The volume per atom and maximum atomic spin moment shown for these 20 crystals of four elements come from PBE+U calculations run in VASP 6.6.1.

```
crystal               volume per atom (Å³)  max. spin moment of an atom (μB)
Cs2SrV4O12 (P4/mmm)                   19.5                              0.00
SrLiV2O6 (Cmmm)                       11.1                              0.68
CaVGeO5 (C2/c)                        12.3                              1.02
CsNiMo2O8 (P-3)                       19.2                              1.65
KCoSbO4 (R-3)                         17.3                              2.72
ScCrAgO4 (Imma)                       12.4                              2.77
V3CrO6F2 (Amm2)                       11.0                              2.94
Mg2Cr3AlO8 (C2/m)                     10.6                              2.94
Sr6Mn2Rh3O15 (R32)                    13.7                              3.02
RbMnGaO4 (Imm2)                       18.4                              3.13
MgMn3ZnO8 (P6_3mc)                    10.6                              3.14
Li2Mn3CuO8 (R-3m)                     10.3                              3.18
Na2CoNiO4 (Pc)                        13.9                              3.19
CaFeSiO4 (Pnma)                       12.9                              3.75
KFeW2O8 (P-3m1)                       17.8                              4.37
NaFeCuF6 (P321)                       13.0                              4.41
Mn2Ag2OF6 (Fd-3m)                     13.9                              4.43
BaSr2Mn10O17 (R-3m)                   13.0                              4.46
La2MnIrO6 (P2_1/c)                    13.2                              4.47
CsTa3Mn2O10 (P4/mmm)                  14.9                              4.68
```

The maximum atomic spin moment ranges from 0.00 μB for Cs2SrV4O12 to 4.68 μB for CsTa3Mn2O10. The volume per atom and the maximum atomic spin moment vary here without a clear connection.